The table lists the effective hole mass, minimum optical phonon frequency and minimum direct gap of 12 crystals that contain calcium, calculated with r2SCAN in the unnamed code. Mean atomic mass: computed from the formula, independent of the calculations.

| crystal | hole mass (mₑ) | mean atomic mass (u) | min. optical phonon at Γ (cm⁻¹) | minimum direct gap (eV) |
|---|---|---|---|---|
| CaZnSi2O6 (C2/c) | 2.41 | 25.76 | 107.30 | 5.07 |
| SrCaO4 (I422) | 1.19 | 31.95 | 171.51 | 3.67 |
| SrCa2O3 (Immm) | 1.25 | 35.96 | −191.12 | 3.38 |
| BaCaTi2O6 (Amm2) | 1.31 | 36.91 | 23.42 | 2.92 |
| CaZn5O6 (P3m1) | 0.97 | 38.58 | 27.77 | 1.28 |
| Ca3PbF8 (Pm-3m) | 2.27 | 39.95 | 106.02 | 6.09 |
| Ca5SeS4 (C2/m) | 0.56 | 40.76 | 105.51 | 3.13 |
| CaTi2PbO6 (P4mm) | 0.78 | 43.90 | 56.95 | 3.24 |
| BaCaHfTiO6 (F-43m) | 1.24 | 49.98 | −160.02 | 2.98 |
| CaHf2SnO6 (Amm2) | 1.64 | 61.18 | −102.86 | 3.71 |
| Ca4BiAsO (I4mm) | 0.31 | 65.74 | 76.29 | 1.63 |
| CaLiBi (P4/nmm) | 0.21 | 85.33 | 59.45 | 1.14 |

Of the crystals listed, Ca3PbF8 has the largest minimum direct gap (6.09 eV) and CaLiBi the smallest (1.14 eV). The table shows a broad positive relation between effective hole mass and minimum direct gap: a larger effective hole mass usually accompanies a larger minimum direct gap. A deviation: BaCaTi2O6 has effective hole mass 1.31 mₑ and minimum direct gap 2.92 eV, while SrCaO4 has effective hole mass 1.19 mₑ and minimum direct gap 3.67 eV. Although the effective hole mass of BaCaTi2O6 is larger, its minimum direct gap is smaller.

Phonon frequencies below zero in the table represent imaginary modes. Any such mode shows that the structure in this form is not stable.